For this part of the report, 15 tellurium-doped crystals were calculated with PBE in GPAW, and their maximum gap near the Fermi level and distance to the site's neighbours are given in the table.

<table>
<tr><th>crystal</th><th>crystal structure</th><th>defect</th><th>max. gap near the Fermi level (eV)</th><th>mean distance to neighbours (Å)</th></tr>
<tr><td>CsBr</td><td>I4/mmm</td><td>Te-doped, −1.5% biaxial strain in the (001) plane, cell of 32 atoms</td><td>3.0</td><td>3.7822</td></tr>
<tr><td>CsK3Br4</td><td>Im-3m</td><td>Te-doped, cell of 32 atoms</td><td>2.7</td><td>3.6936</td></tr>
<tr><td>HfIN</td><td>–</td><td>Te-doped, sheet, cell of 24 atoms</td><td>0.5</td><td>3.4710</td></tr>
<tr><td>SrI2</td><td>Pnma</td><td>Te-doped, cell of 24 atoms</td><td>2.8</td><td>3.3148</td></tr>
<tr><td>InBr</td><td>Cmcm</td><td>Te-doped, cell of 24 atoms</td><td>0.7</td><td>3.1467</td></tr>
<tr><td>Hf2SnSe3S3</td><td>–</td><td>Te-doped, sheet, cell of 27 atoms</td><td>0.3</td><td>2.9189</td></tr>
<tr><td>NaAgCl2</td><td>P2/m</td><td>Te-doped, cell of 24 atoms</td><td>1.5</td><td>2.9015</td></tr>
<tr><td>LiBr</td><td>I4/mmm</td><td>Te-doped, +2% biaxial strain in the (001) plane, cell of 32 atoms</td><td>3.6</td><td>2.9002</td></tr>
<tr><td>LiI</td><td>wurtzite</td><td>Te-doped, cell of 36 atoms</td><td>3.2</td><td>2.8775</td></tr>
<tr><td>In2SeS</td><td>–</td><td>Te-doped, sheet, cell of 36 atoms</td><td>1.5</td><td>2.8264</td></tr>
<tr><td>GeSe</td><td>–</td><td>Te-doped, sheet, cell of 36 atoms</td><td>1.1</td><td>2.8175</td></tr>
<tr><td>GaInSeS</td><td>–</td><td>Te-doped, sheet, cell of 36 atoms</td><td>1.2</td><td>2.7998</td></tr>
<tr><td>NbCu3Se4</td><td>P-43m</td><td>Te-doped, cell of 32 atoms</td><td>1.3</td><td>2.6191</td></tr>
<tr><td>CuI</td><td>zinc blende</td><td>Te-doped, cell of 32 atoms</td><td>1.1</td><td>2.5020</td></tr>
<tr><td>BAs</td><td>wurtzite</td><td>Te-doped, cell of 36 atoms</td><td>1.0</td><td>2.2429</td></tr>
</table>

No clear relation between distance to the site's neighbours and maximum gap near the Fermi level could be seen in this table.